## Crystals that contain oxygen, calculated net spin moment per atom and degree of spin polarisation near the Fermi level

Each row gives the net spin moment per atom and degree of spin polarisation near the Fermi level of one of 14 crystals that contain oxygen, as calculated with r2SCAN+rVV10 in VASP 6.6.1. The crystal structures were relaxed beforehand with PBEsol.

```
crystal,net moment per atom (μB),degree of spin polarisation (%)
SrCaCr2O5 (Pmmm),0.58,85.5
InFeO3 (R3m),0.73,39.6
VSO (Pmn2_1),0.33,86.4
CrPtO2 (R-3m),0.73,5.1
VIn3O6 (R3),0.20,81.1
Sr2MnFeO6 (P4/mmm),0.70,64.4
LuVO3 (Imma),0.40,100.0
FeRuBi2O6 (R3),0.49,1.6
VO2 (rutile),0.33,100.0
Sr2NbRuO6 (C2/m),0.10,99.9
Sr2TaRuO6 (C2/m),0.10,99.8
BiFeO3 (R3m),0.90,40.3
SrCaCo2O5 (Pmmm),0.59,82.9
Sr2RhO4 (I4/mmm),0.16,86.2
```

As a rule, a higher degree of spin polarisation near the Fermi level goes with a smaller net spin moment per atom, though not in every case. LuVO3 and Sr2RhO4 do not fit. The degree of spin polarisation near the Fermi level is higher for LuVO3 (100.0 % against 86.2 %), while the net spin moment per atom of LuVO3 is larger (0.40 μB against 0.16 μB).

Averaged over the 4 crystals that contain iron, the net spin moment per atom is 0.70 μB. For the remaining crystals it is 0.35 μB. SrCaCr2O5 (degree of spin polarisation near the Fermi level 85.5 %) and Sr2RhO4 (degree of spin polarisation near the Fermi level 86.2 %) are close in degree of spin polarisation near the Fermi level but differ clearly in net spin moment per atom, 0.58 μB against 0.16 μB.